### Computed linear thermal expansion coefficient at 300 K, entropy at 298 K, density of states near the Fermi level and longitudinal speed of sound of crystals that contain nitrogen

We calculated the linear thermal expansion coefficient at 300 K, entropy at 298 K, density of states near the Fermi level and longitudinal speed of sound of 9 crystals that contain nitrogen with PBEsol, using VASP, and collected the results in the table below.

```
crystal	structure	linear thermal expansion at 300 K (×10⁻⁶/K)	entropy at 298 K (J/(K·mol of atoms))	DOS within 0.2 eV of the Fermi level (states/eV per atom)	longitudinal speed of sound (km/s)
ZrTiN2	P4/mmm	6.83	18	0.406	8.846
ScTi3N4	Pm-3m	7.09	15	0.393	10.129
Ti3AlN4	Pm-3m	7.31	15	0.364	10.306
Ga2PN	P3m1	6.25	23	0.086	6.159
Ti2N	rutile	5.41	17	0.477	8.754
TiAlN2	P-4m2	3.80	16	0.555	9.062
In2PN	P3m1	5.16	29	0.128	4.744
HfTiN2	P4/mmm	6.48	19	0.392	7.262
LuN	rock salt	8.00	23	0.042	5.782
```

The data showed a general tendency for the entropy at 298 K to be lower where the longitudinal speed of sound was higher. The comparison of ZrTiN2 with Ti2N ran counter to this: a longitudinal speed of sound of 8.846 km/s against 8.754 km/s came with an entropy at 298 K of 18 J/(K·mol of atoms) against 17 J/(K·mol of atoms), so the entropy at 298 K of ZrTiN2 was higher. Averaged over the 6 crystals that contain titanium, the longitudinal speed of sound was 9.060 km/s. The remaining crystals averaged 5.562 km/s.